### Table of band gap, volume per atom and formation energy for crystals of space group P4/ncc

The table below lists the band gap, volume per atom and formation energy of 6 crystals of space group P4/ncc, which I calculated with rev-vdW-DF2 in VASP. I derived the mean atomic mass from the chemical formula, not from the calculations.

<table>
<tr><th>crystal</th><th>mean atomic mass (u)</th><th>band gap (eV)</th><th>volume per atom (Å³)</th><th>formation energy (eV/atom)</th></tr>
<tr><td>MoO3</td><td>35.99</td><td>0.685</td><td>13.516</td><td>-2.0938</td></tr>
<tr><td>MoS3</td><td>48.03</td><td>0.829</td><td>23.733</td><td>-0.4670</td></tr>
<tr><td>WO3</td><td>57.96</td><td>1.087</td><td>13.594</td><td>-2.2917</td></tr>
<tr><td>WS3</td><td>70.00</td><td>0.827</td><td>24.201</td><td>-0.4091</td></tr>
<tr><td>GaInSe2</td><td>85.62</td><td>0.000</td><td>25.908</td><td>-0.5102</td></tr>
<tr><td>GaInTe2</td><td>109.94</td><td>0.000</td><td>30.000</td><td>-0.2944</td></tr>
</table>

The volume per atom and the mean atomic mass mostly rise together in this table: a larger volume per atom usually goes with a higher mean atomic mass. The tendency does not hold for MoS3 and WO3. The volume per atom of MoS3 is larger (23.733 Å³, against 13.594 Å³ for WO3). Its mean atomic mass is lower (48.03 u, against 57.96 u). In this set, the volume per atom is largest for GaInTe2 and smallest for MoO3.